# Crystals that contain hafnium and their band gap and effective electron mass

Calculations with PBE in CP2K provided the band gap and effective electron mass for the 7 crystals that contain hafnium in the following table. Geometries come from an earlier relaxation with PBEsol. Unlike the other columns, the mean atomic mass follows from the formula alone and was not calculated. The PBE results for band gaps usually underestimate the measured values.

| crystal | band gap (eV) | mean atomic mass (u) | electron mass (mₑ) |
|---|---|---|---|
| HfGe2SnO6 (P4/mmm) | 1.46 | 53.8 | 0.291 |
| HfSi4Ge3O16 (P1) | 4.48 | 31.9 | 0.675 |
| HfSi2GeO8 (P2_1) | 4.79 | 36.3 | 0.697 |
| Hf2SiSnO8 (Immm) | 2.05 | 52.6 | 0.383 |
| Hf4SiGeSn2O16 (P-4m2) | 3.36 | 54.5 | 0.500 |
| Hf2TiSnO8 (Immm) | 1.92 | 54.3 | 0.755 |
| Sr2HfPbO6 (Amm2) | 0.99 | 65.7 | 0.247 |

Crystals with a larger band gap mostly have a lower mean atomic mass. One case against the tendency: Hf4SiGeSn2O16, with a larger band gap than HfGe2SnO6 (3.36 eV against 1.46 eV), has a mean atomic mass of 54.5 u, which is higher than the 53.8 u of HfGe2SnO6. Split by whether they contain silicon, the crystals give mean values of band gap of 3.67 eV for the 4 that do and 1.46 eV for those that do not. For band gap, the extremes are HfSi2GeO8 with 4.79 eV and Sr2HfPbO6 with 0.99 eV.